Calculated mean nearest-neighbour distance, surface energy and density of states near the Fermi level of 19 films with (110) faces. Method r2SCAN, program unnamed.

```
crystal          crystal structure    film  mean nearest-neighbour distance (Å)  surface energy (J/m²)  DOS within 0.2 eV of the Fermi level (states/eV per atom)
AlNi(110)                CsCl type   4.0 Å                                 2.45                  1.840                                                      0.711
HfTiSi2Ge2(110)               F222   6.4 Å                                 2.51                  1.538                                                      0.413
YCu(110)                 CsCl type   9.7 Å                                 2.82                  1.174                                                      0.829
ZnCuAgPt(110)                 Pmm2   6.7 Å                                 2.61                  1.182                                                      0.393
Al2CoIr(110)               Heusler  12.4 Å                                 2.48                  2.152                                                      0.374
LaIrP(110)                  I4_1md   7.3 Å                                 2.53                  1.148                                                      0.470
Y2ZnPt(110)                 P4/mmm  12.6 Å                                 2.94                  1.150                                                      0.622
Hf3TiC2N2(110)                P4mm  11.4 Å                                 2.16                  1.601                                                      0.224
CoSi2(110)                fluorite   9.4 Å                                 2.28                  1.956                                                      0.517
Hf3CN2(110)                 I4/mmm  11.4 Å                                 2.21                  1.742                                                      0.231
Mo(110)                        bcc  15.6 Å                                 2.68                  3.101                                                      0.709
SrCu2N2(110)                  P2/m  12.5 Å                                 1.99                  0.025                                                      0.672
AuPd(110)                   P4/mmm   6.0 Å                                 2.82                  1.504                                                      0.998
MoSiGe(110)                   I4mm   6.9 Å                                 2.56                  2.040                                                      0.664
ScHfCu2(110)                P4/mmm  11.3 Å                                 2.68                  1.647                                                      1.013
MgSc(110)                CsCl type  12.6 Å                                 3.08                  1.174                                                      1.258
Hf2TiC3(110)                I4/mmm   4.5 Å                                 2.15                  1.859                                                      0.122
TiNbC2(110)                 P4/mmm  11.0 Å                                 2.13                  1.602                                                      0.325
AlRh(110)                CsCl type   8.5 Å                                 2.53                  2.038                                                      0.381
```

- Crystals with a higher density of states near the Fermi level mostly have a larger mean nearest-neighbour distance.
- For SrCu2N2(110) the density of states near the Fermi level is higher than for Al2CoIr(110) (0.672 states/eV per atom, 0.374 states/eV per atom), but the mean nearest-neighbour distance is smaller (1.99 Å, 2.48 Å).
- The highest density of states near the Fermi level belongs to MgSc(110) at 1.258 states/eV per atom, the lowest density of states near the Fermi level to Hf2TiC3(110) at 0.122 states/eV per atom.
- Crystals that contain carbon (4 of them) average 0.226 states/eV per atom in density of states near the Fermi level, against 0.668 states/eV per atom for the others.
- SrCu2N2(110) and MoSiGe(110) have nearly the same density of states near the Fermi level (0.672 states/eV per atom, 0.664 states/eV per atom) but clearly different mean nearest-neighbour distance (1.99 Å, 2.56 Å).